# Substitution energy, change in volume per atom, distance to the site's neighbours and maximum gap near the Fermi level for a set of bismuth-doped crystals

The substitution energy, change in volume per atom, distance to the site's neighbours and maximum gap near the Fermi level listed here for 12 bismuth-doped crystals are calculated values. We obtained them with PBEsol in the unnamed plane-wave code.

```json
[
  {"crystal": "TaCu3Te4", "crystal structure": "P-43m", "defect": "Bi-doped, cell of 32 atoms", "substitution energy (eV)": 1.7, "change in volume (%)": -0.11, "mean distance to neighbours (Å)": 2.6915, "max. gap near the Fermi level (eV)": 0.8},
  {"crystal": "ZrO2", "crystal structure": "P2_1/c", "defect": "Bi-doped, cell of 48 atoms", "substitution energy (eV)": 8.2, "change in volume (%)": 1.33, "mean distance to neighbours (Å)": 2.2638, "max. gap near the Fermi level (eV)": 2.5},
  {"crystal": "SnO2", "crystal structure": "Cmmm", "defect": "Bi-doped, +1% biaxial strain in the (110) plane, cell of 24 atoms", "substitution energy (eV)": 2.6, "change in volume (%)": 1.53, "mean distance to neighbours (Å)": 2.1795, "max. gap near the Fermi level (eV)": 0.7},
  {"crystal": "In2Si2O7", "crystal structure": "C2/m", "defect": "Bi-doped, cell of 33 atoms", "substitution energy (eV)": 0.9, "change in volume (%)": 1.87, "mean distance to neighbours (Å)": 2.3600, "max. gap near the Fermi level (eV)": 2.9},
  {"crystal": "ScTaO4", "crystal structure": "P2/c", "defect": "Bi-doped, cell of 24 atoms", "substitution energy (eV)": 7.6, "change in volume (%)": 2.09, "mean distance to neighbours (Å)": 2.1054, "max. gap near the Fermi level (eV)": 2.2},
  {"crystal": "Mg2InAgS4", "crystal structure": "I-42m", "defect": "Bi-doped, cell of 40 atoms", "substitution energy (eV)": 4.0, "change in volume (%)": 2.26, "mean distance to neighbours (Å)": 2.7362, "max. gap near the Fermi level (eV)": 1.5},
  {"crystal": "ZnCdHg2Te4", "crystal structure": "I-4", "defect": "Bi-doped, cell of 32 atoms", "substitution energy (eV)": 1.7, "change in volume (%)": 2.54, "mean distance to neighbours (Å)": 3.0242, "max. gap near the Fermi level (eV)": 0.3},
  {"crystal": "GaP", "crystal structure": "zinc blende", "defect": "Bi-doped, cell of 32 atoms", "substitution energy (eV)": 1.6, "change in volume (%)": 2.85, "mean distance to neighbours (Å)": 2.6160, "max. gap near the Fermi level (eV)": 1.1},
  {"crystal": "Mg2SiO4", "crystal structure": "P-3m1", "defect": "Bi-doped, cell of 42 atoms", "substitution energy (eV)": 7.7, "change in volume (%)": 3.70, "mean distance to neighbours (Å)": 2.1026, "max. gap near the Fermi level (eV)": 2.9},
  {"crystal": "HfTi3O8", "crystal structure": "Cm", "defect": "Bi-doped, cell of 36 atoms", "substitution energy (eV)": 7.2, "change in volume (%)": 3.96, "mean distance to neighbours (Å)": 2.1765, "max. gap near the Fermi level (eV)": 1.2},
  {"crystal": "SiO2", "crystal structure": "C2/c", "defect": "Bi-doped, cell of 24 atoms", "substitution energy (eV)": 7.3, "change in volume (%)": 4.33, "mean distance to neighbours (Å)": 2.1079, "max. gap near the Fermi level (eV)": 3.9},
  {"crystal": "PtN2", "crystal structure": "Pa-3", "defect": "Bi-doped, cell of 24 atoms", "substitution energy (eV)": 3.5, "change in volume (%)": 5.72, "mean distance to neighbours (Å)": 2.2787, "max. gap near the Fermi level (eV)": 0.7}
]
```

Of the crystals listed, Bi-doped ZrO2 has the highest substitution energy (8.2 eV) and Bi-doped In2Si2O7 the lowest (0.9 eV). As a rule, the distance to the site's neighbours is smaller where the substitution energy is higher. This is a tendency, not a strict law. Compare Bi-doped ZrO2 with Bi-doped SiO2. Although Bi-doped ZrO2 has the higher substitution energy (8.2 eV, against 7.3 eV), its distance to the site's neighbours of 2.2638 Å is larger than the 2.1079 Å of Bi-doped SiO2.